Calculated substitution energy and maximum gap near the Fermi level of aluminium-doped crystals

Here we look at 11 aluminium-doped crystals. Their substitution energy and maximum gap near the Fermi level were calculated in SIESTA with PBE, and the table below shows the results.

```
crystal    crystal structure                                                              defect  substitution energy (eV)  max. gap near the Fermi level (eV)
MgHgS2                 P-4m2                                          Al-doped, cell of 32 atoms                     -0.88                               1.323
Sc2InN3                P-3m1                                          Al-doped, cell of 36 atoms                     -2.45                               0.517
Ge3N4                 P6_3/m                                          Al-doped, cell of 28 atoms                     -1.67                               2.010
GaIn3O6                   R3                                          Al-doped, cell of 40 atoms                     -2.70                               1.167
ZnCdSeS                 Pmm2                                          Al-doped, cell of 32 atoms                      0.16                               1.060
GeSnO4                  P2/c                                          Al-doped, cell of 24 atoms                     -2.21                               1.238
Zn3CdSeS3               P3m1  Al-doped, +3% biaxial strain in the (0001) plane, cell of 32 atoms                      0.68                               1.333
Mg2CdAsP                P3m1                                          Al-doped, cell of 30 atoms                     -0.13                               0.678
SiGeO4                   I-4                                          Al-doped, cell of 30 atoms                      2.31                               4.494
Si2N2O                Cmc2_1                                          Al-doped, cell of 30 atoms                      1.46                               4.906
MgZn4CdO6               P3m1                                          Al-doped, cell of 36 atoms                     -2.78                               0.344
```

As for the maximum gap near the Fermi level, the two ends of the range are marked by Al-doped Si2N2O with 4.906 eV and by Al-doped MgZn4CdO6 with 0.344 eV. There is a general tendency in the table for the maximum gap near the Fermi level to increase as the substitution energy increases.

You can see an exception in Al-doped ZnCdSeS and Al-doped Ge3N4: Al-doped ZnCdSeS has the higher substitution energy of the two, 0.16 eV compared with -1.67 eV, and still its maximum gap near the Fermi level (1.060 eV) is smaller than that of Al-doped Ge3N4 (2.010 eV). Grouping the crystals gives the following means for the maximum gap near the Fermi level: 0.854 eV for the 4 that contain cadmium, and 2.236 eV for the remainder. The defects are taken to be neutral, with energies given for atoms exchanged with the pure elements.